For this sheet I ran WC calculations in FLEUR on 12 crystals that contain silicon. The table gives the resulting densities of states near the Fermi level. The structures used here had already been relaxed with PBEsol. Unlike the other columns, the mean atomic mass comes from the formula and not from any calculation.

| crystal | structure | DOS within 0.2 eV of the Fermi level (states/eV per atom) | mean atomic mass (u) |
|---|---|---|---|
| NiIrSiGe | Pm | 0.263 | 87.91 |
| VSi2 | P6_422 | 0.586 | 35.70 |
| VNiSi | half-Heusler | 1.319 | 45.91 |
| VW2Si6 | Immm | 0.304 | 65.24 |
| HfSiTe | P4/nmm | 0.192 | 111.39 |
| NiPtSiGe | P4mm | 0.266 | 88.62 |
| PtSi | Pnma | 0.232 | 111.58 |
| PtIrSi2 | Pmn2_1 | 0.134 | 110.87 |
| Hf2TiTaSi4 | Pmmm | 0.525 | 87.27 |
| CoRuSi2 | P4/mmm | 0.461 | 54.04 |
| PdSiGe | P4/nmm | 0.467 | 69.05 |
| NiAu2PdSi4 | Pm | 0.374 | 83.92 |

The density of states near the Fermi level ranges from 0.134 states/eV per atom for PtIrSi2 up to 1.319 states/eV per atom for VNiSi. The mean atomic mass and the density of states near the Fermi level tend to move in opposite directions: where the mean atomic mass is higher, the density of states near the Fermi level is mostly lower. One counterexample is Hf2TiTaSi4 compared with VW2Si6. Its mean atomic mass is higher (87.27 u versus 65.24 u), while its density of states near the Fermi level is higher (0.525 states/eV per atom versus 0.304 states/eV per atom). The 3 crystals that contain vanadium have a mean density of states near the Fermi level of 0.736 states/eV per atom. For the others the mean is 0.324 states/eV per atom.